This table gives the work function and maximum atomic spin moment of 7 films with (11-20) faces. All values were calculated with LDA using SIESTA 5.4.2.

```
crystal          crystal structure                    film  work function (eV)  max. spin moment of an atom (μB)
CoCu(11-20)                WC type                   7.4 Å                 4.6                             1.739
CoNi(11-20)                WC type                   7.4 Å                 4.5                             1.886
Ni3Cu2Ag(11-20)                  –  7 Å, Ag at the surface                 4.4                             0.472
CaMn2AsP(11-20)               P3m1                   7.5 Å                 3.7                             2.801
NiPd(11-20)                   R-3m                   5.3 Å                 4.9                             0.931
NiCu(11-20)                      –  7 Å, Cu at the surface                 4.5                             0.505
Ni3Cu2Pt(11-20)                  –  7 Å, Pt at the surface                 5.0                             0.677
```

I could not identify a clear trend linking the maximum atomic spin moments to the work functions in this set. Ni3Cu2Pt(11-20) has the largest work function in the table, at 5.0 eV, while the smallest work function, 3.7 eV, belongs to CaMn2AsP(11-20).